Calculated minimum optical phonon frequency, maximum zone-centre phonon frequency without LO shift and lattice parameter a for crystals of space group P4/mmm that contain carbon

Using CP2K at the PBEsol level, we computed the minimum optical phonon frequency, maximum zone-centre phonon frequency without LO shift and lattice parameter a of 6 crystals of space group P4/mmm that contain carbon. The table collects these results.

| crystal | min. optical phonon at Γ (cm⁻¹) | max. phonon at Γ, no LO shift (cm⁻¹) | a (Å) |
|---|---|---|---|
| HfTaC2 | 165 | 644.27 | 3.1955 |
| ZrTaC2 | 197 | 641.09 | 3.2230 |
| ZrNbCN | 201 | 598.75 | 3.1906 |
| TaVC2 | 206 | 700.34 | 3.0471 |
| HfTiC2 | 228 | 649.77 | 3.1657 |
| TiTaC2 | 243 | 634.80 | 3.0946 |

Compare the lattice parameter a with the minimum optical phonon frequency: where the first is larger, the second is usually lower. The tendency does not hold for ZrTaC2 and HfTaC2. The lattice parameter a of ZrTaC2 is larger, 3.2230 Å against 3.1955 Å, but its minimum optical phonon frequency, 197 cm⁻¹, is higher than that of HfTaC2, 165 cm⁻¹. The series TiTaC2 3.0946 Å, ZrTaC2 3.2230 Å, HfTaC2 3.1955 Å changes only one element, down the same group, yet the lattice parameter a shows no steady trend. HfTaC2 (3.1955 Å) and ZrNbCN (3.1906 Å) are close in lattice parameter a, yet they stand well apart in minimum optical phonon frequency, at 165 cm⁻¹ and 201 cm⁻¹. The lattice parameter a ranges from 3.0471 Å for TaVC2 to 3.2230 Å for ZrTaC2.